Computed values of density of states at the Fermi level, mean nearest-neighbour distance and elastic constant C11 for crystals that contain titanium

The table below contains 6 crystals that contain titanium, together with their density of states at the Fermi level, mean nearest-neighbour distance and elastic constant C11 as calculated in VASP with PBE+D3(BJ).

```
crystal   structure  DOS at the Fermi level (states/eV per atom)  mean nearest-neighbour distance (Å)  C11 (GPa)
TiMoS4        P-6m2                                          0.2                                2.408        188
TiS2      CdI2 type                                          0.2                                2.408        147
TiSeS         P-3m1                                          0.3                                2.467        131
TiSeS          P3m1                                          0.3                                2.449        125
TiSnSe4       P-3m1                                          0.2                                2.673        112
Ti2Te3Se       P3m1                                          0.4                                2.698         70
```

The highest elastic constant C11 in the table belongs to TiMoS4, at 188 GPa, and the lowest to Ti2Te3Se, at 70 GPa. As a general tendency, the elastic constant C11 is lower where the mean nearest-neighbour distance is larger. One exception concerns TiSeS (P-3m1) and TiSeS (P3m1). The mean nearest-neighbour distance is larger for TiSeS (P-3m1) (2.467 Å) than for TiSeS (P3m1) (2.449 Å), while the elastic constant C11 of TiSeS (P-3m1), at 131 GPa, is higher than that of TiSeS (P3m1), at 125 GPa.